### The band gap and effective hole mass of sheets that contain selenium

The table below lists the band gap and effective hole mass of 6 sheets that contain selenium, all calculated with rev-vdW-DF2 in CP2K.

```
crystal	form	band gap (eV)	hole mass (mₑ)
W3Se2S4	single layer	1.8	0.44
W2MoSe3S3	single layer	1.7	0.51
WMoSe3S	single layer	1.6	0.55
Ge2SeS	single layer	1.4	0.35
CdPSe3	2 layers	1.1	0.56
Sn2Se3S	single layer	0.7	0.40
```

Of all the crystals in the table, W3Se2S4 has the largest band gap at 1.8 eV, while Sn2Se3S has the smallest band gap at 0.7 eV. Knowing the band gap of a crystal here tells you little about its effective hole mass.